# Volume per atom and density of crystals of two elements

The following table collects calculated volume per atom and density for 11 crystals of two elements. We obtain them with AM05 in VASP. Unlike the other columns, the mean atomic mass comes from the formula alone, not from the calculations.

| crystal | mean atomic mass (u) | volume per atom (Å³) | density (g/cm³) |
|---|---|---|---|
| CsMg3 (Pmm2) | 51.5 | 36.5 | 2.3 |
| SrMg2 (P6_3/mmc) | 45.4 | 31.9 | 2.4 |
| Mg3Sb2 (P-3m1) | 63.3 | 25.9 | 4.1 |
| YSb (rock salt) | 105.3 | 28.7 | 6.1 |
| FeO (rock salt) | 35.9 | 9.6 | 6.2 |
| CoO (WC type) | 37.5 | 8.9 | 7.0 |
| TaSe2 (CdI2 type) | 113.0 | 22.3 | 8.4 |
| SrBi3 (Cu3Au type) | 178.6 | 31.2 | 9.5 |
| LaRu2 (cubic Laves) | 113.7 | 18.2 | 10.4 |
| TaN (NiAs type) | 97.5 | 10.6 | 15.3 |
| IrW (Pmma) | 188.0 | 14.7 | 21.3 |

The lowest density belongs to CsMg3 (2.3 g/cm³), the highest density to IrW (21.3 g/cm³). The mean atomic mass and the density tend to rise together: a higher mean atomic mass usually comes with a higher density. The tendency does not hold for CsMg3 and FeO. Although CsMg3 has a higher mean atomic mass (51.5 u against 35.9 u), its density is lower than that of FeO (2.3 g/cm³ against 6.2 g/cm³). Each atom in CsMg3 occupies 36.5 Å³, compared with 9.6 Å³ in FeO. This larger volume per atom outweighs the heavier atoms of CsMg3 and makes it the less dense crystal.